Calculations with r2SCAN in GPAW 26.7.0 were carried out for 13 films with (110) faces, and the resulting band gap, surface energy and density of states near the Fermi level are tabulated below.

| crystal | crystal structure | film | band gap (eV) | surface energy (J/m²) | DOS within 0.2 eV of the Fermi level (states/eV per atom) |
|---|---|---|---|---|---|
| YAg(110) | CsCl type | 7.6 Å | 0.00 | 1.09 | 0.871 |
| NbMo(110) | CsCl type | 13.6 Å | 0.00 | 2.75 | 0.793 |
| TiMoN(110) | I4_1md | 7.4 Å | 0.00 | 2.86 | 0.783 |
| TiVCN(110) | P4/mmm | 6.2 Å | 0.00 | 1.48 | 0.630 |
| NiIrSiGe(110) | Pmm2 | 4.5 Å | 0.00 | 1.09 | 0.580 |
| ZnNi(110) | P4/mmm | 5.7 Å | 0.00 | 1.84 | 0.498 |
| ZrAu2(110) | I4/mmm | 12.5 Å | 0.00 | 1.17 | 0.460 |
| TiNbGe4(110) | F222 | 6.5 Å | 0.00 | 1.39 | 0.449 |
| AuSn(110) | P4/mmm | 19.5 Å | 0.00 | 0.42 | 0.385 |
| TaO2(110) | I4_1/amd | 4.3 Å | 0.00 | 2.32 | 0.360 |
| GaSnTe2(110) | P4/mmm | 9.1 Å | 0.00 | 0.20 | 0.360 |
| FeSi(110) | CsCl type | 17.4 Å | 0.00 | 1.79 | 0.252 |
| Si3C(110) | Imm2 | 16.1 Å | 0.00 | 1.55 | 0.155 |

Of the crystals listed, TiMoN(110) has the highest surface energy (2.86 J/m²), while GaSnTe2(110) has the lowest surface energy (0.20 J/m²). If the crystals are sorted by surface energy, the values of density of states near the Fermi level show no recognisable trend.